Comparison of maximum zone-centre phonon frequency without LO shift, elastic constant C33, shear modulus and elastic constant C12 across crystals that contain ruthenium

Listed below are 8 crystals that contain ruthenium with their maximum zone-centre phonon frequency without LO shift, elastic constant C33, shear modulus and elastic constant C12. All values were computed with PBEsol using VASP 6.6.1.

```
crystal	structure	max. phonon at Γ, no LO shift (cm⁻¹)	C33 (GPa)	shear modulus (GPa)	C12 (GPa)
Ir3Ru3W2	P-6m2	249	747	225	216
AgRu3	P4/mmm	208	322	116	131
Al3Ru2	I4/mmm	409	297	114	135
TiRu2Mo	P4/mmm	284	365	111	147
Al5CuRuW	P4/mmm	389	286	100	142
LuRu2Si2	I4/mmm	432	259	79	124
TaNb2Ru3	P4/mmm	213	329	68	193
SrRu2As2	I4/mmm	281	64	48	84
```

Where the elastic constant C12 is higher, the elastic constant C33 is mostly higher too. Compare Al5CuRuW and AgRu3. The elastic constant C12 is higher for Al5CuRuW (142 GPa) than for AgRu3 (131 GPa), while the elastic constant C33 is lower for Al5CuRuW (286 GPa) than for AgRu3 (322 GPa). The elastic constant C12 ranges from 84 GPa for SrRu2As2 to 216 GPa for Ir3Ru3W2.